Table: work function, surface energy and density of states near the Fermi level of films that contain silicon

We ran PBEsol calculations in GPAW for 11 films that contain silicon. The table gives the resulting work function, surface energy and density of states near the Fermi level for each of them.

| crystal | crystal structure | film | work function (eV) | surface energy (J/m²) | DOS within 0.2 eV of the Fermi level (states/eV per atom) |
|---|---|---|---|---|---|
| TiPtSi2(100) | Pmn2_1 | 5.3 Å | 4.508 | 1.9 | 0.92 |
| BaSi(001) | Cmcm | 8.2 Å | 2.479 | 0.7 | 0.89 |
| Ti2SiGe3(001) | P2/c | 6.5 Å | 4.107 | 1.8 | 0.82 |
| VSi2(0001) | P6_222 | 10.6 Å | 4.186 | 2.4 | 0.66 |
| Ti2MoSi6(001) | C222 | 13.0 Å | 3.741 | 2.2 | 0.61 |
| HfTiSi4(001) | P2/c | 9.0 Å | 4.709 | 2.0 | 0.48 |
| NiPdSiGe(100) | Pmn2_1 | 5.2 Å | 4.521 | 1.6 | 0.44 |
| Ni2SiGe(010) | P2_1/m | 6.7 Å | 4.752 | 1.9 | 0.42 |
| WSiC2(11-20) | R3m | 7.7 Å | 4.700 | 2.2 | 0.41 |
| NiIrSi4(11-20) | R-3m | 7.8 Å | 5.056 | 1.5 | 0.40 |
| Si2C(110) | Imma | 7.6 Å | 4.580 | 1.5 | 0.20 |

Crystals with a higher density of states near the Fermi level mostly have a smaller work function. An exception: TiPtSi2(100) has a density of states near the Fermi level of 0.92 states/eV per atom and Ti2MoSi6(001) one of 0.61 states/eV per atom, so the density of states near the Fermi level of TiPtSi2(100) is higher. Even so, the work function of TiPtSi2(100) (4.508 eV) is larger than that of Ti2MoSi6(001) (3.741 eV). The tendency also breaks down for Ni2SiGe(010) and Si2C(110). Although Ni2SiGe(010) has a higher density of states near the Fermi level than Si2C(110), 0.42 states/eV per atom versus 0.20 states/eV per atom, its work function of 4.752 eV is larger than the 4.580 eV of Si2C(110). NiIrSi4(11-20) has the largest work function of all entries (5.056 eV), while BaSi(001) has the smallest (2.479 eV).